### Crystals that contain aluminium: calculated formation energy and maximum atomic spin moment

This table reports calculated formation energy and maximum atomic spin moment for 11 crystals that contain aluminium. The calculations used PBE+U in VASP. The mean atomic mass follows from the formula alone and was not calculated.

```
crystal       structure  formation energy (eV/atom)  max. spin moment of an atom (μB)  mean atomic mass (u)
Gd2Al3Ge4          Cmce                       -0.43                              6.93                    76
Gd2Al5Ga2Ag        P4mm                       -0.31                              6.94                    70
GdMn4Al8         I4/mmm                       -0.34                              6.92                    46
Mn4Al2In3O14       P321                       -2.09                              3.87                    37
Mn4AlSiO8           P-1                       -2.53                              4.63                    29
Mn2AlO5            Cmcm                       -2.33                              3.66                    27
AlNi2F9           P-3m1                       -2.52                              2.35                    26
CaVAlO5          P3_121                       -2.97                              0.00                    25
Al2NiF9            Cmcm                       -3.21                              2.35                    24
VAl2O4F            P3_2                       -2.94                              1.92                    23
Mn3AlB6O15           R3                       -2.64                              3.92                    20
```

For the majority of entries, a higher formation energy is accompanied by a larger maximum atomic spin moment. Mn4Al2In3O14 and Mn4AlSiO8 run counter to this trend. The formation energy is -2.09 eV/atom for Mn4Al2In3O14 and -2.53 eV/atom for Mn4AlSiO8, whereas the maximum atomic spin moment is 3.87 μB and 4.63 μB, so that the maximum atomic spin moment of Mn4Al2In3O14 is smaller despite its higher formation energy. Likewise, Mn2AlO5 has a higher formation energy than Mn3AlB6O15 (-2.33 eV/atom and -2.64 eV/atom, respectively), while the maximum atomic spin moment of Mn2AlO5 (3.66 μB) is smaller than that of Mn3AlB6O15 (3.92 μB).